**Computed band gap and mean nearest-neighbour distance for a set of crystals that contain zinc**

We calculated the band gap and mean nearest-neighbour distance of 14 crystals that contain zinc with PBEsol, using the unnamed plane-wave code, and the results are collected in the following table. The values of the mean atomic mass derive from the formula of each crystal, not from the calculations.

```
crystal        structure  mean atomic mass (u)  band gap (eV)  mean nearest-neighbour distance (Å)
TiZnO3               R3c                  32.2          2.891                                1.887
TiZn4SiO8          F-43m                  33.2          2.523                                1.839
ZnGa2O4           spinel                  38.4          2.503                                1.976
ZnGeO3               R3c                  37.2          1.665                                1.899
Zn5Se2S3              Cm                  58.1          1.618                                2.341
Zn3CdTe4              Pm                 102.4          0.967                                2.646
Mg2ZnHgTe2S2        Fmm2                  79.2          0.905                                2.484
ZnO            rock salt                  40.7          0.875                                2.132
BaZnAsF           P4/nmm                  74.2          0.221                                2.587
Zn2Ag           P6_3/mmc                  79.5          0.000                                2.594
Y3Zn2Ag           P4/mmm                  84.2          0.000                                3.053
Zn2AsH            P4/mmm                  51.7          0.000                                2.139
ScZn3C2           P6/mmm                  44.2          0.000                                2.299
ZnSnBiP       I2_12_12_1                 106.0          0.000                                2.513
```

The data indicate an inverse tendency: where the band gap is larger, the mean atomic mass is mostly lower. One departure from the trend involves Zn3CdTe4 and Zn2AsH: Zn3CdTe4 has the larger band gap of the two (0.967 eV versus 0.000 eV) but the higher mean atomic mass (102.4 u versus 51.7 u). The 5 crystals that contain oxygen have a mean band gap of 2.091 eV, compared with 0.412 eV for the remainder.